This table holds calculated minimum direct gaps for 11 crystals of space group Cm. The method is LAK, and the program is VASP 6.6.1. The crystal structures were relaxed beforehand with PBEsol, a different method from the one used here. The mean atomic mass is not a calculated result. It follows from the formula.

```
crystal     mean atomic mass (u)  minimum direct gap (eV)
AlGaO3                      28.9                      4.4
ScGaO3                      32.5                      3.8
Na2IBrO6                    34.9                      4.5
K2IBrO6                     38.1                      2.9
MgZnCdO3                    41.7                      1.5
Al2GaInP4                   45.3                      2.4
Rb2IBrO6                    47.4                      3.2
Cs2IBrO6                    56.9                      3.6
CsK3Se6                     72.4                      1.4
Ge2TeS                      76.2                      0.6
MgZn2CdTe4                  97.2                      2.1
```

Crystals with a larger minimum direct gap mostly have a lower mean atomic mass. Compare Cs2IBrO6 and MgZnCdO3. The minimum direct gap of Cs2IBrO6 is larger, 3.6 eV against 1.5 eV, but its mean atomic mass is higher: 56.9 u against 41.7 u.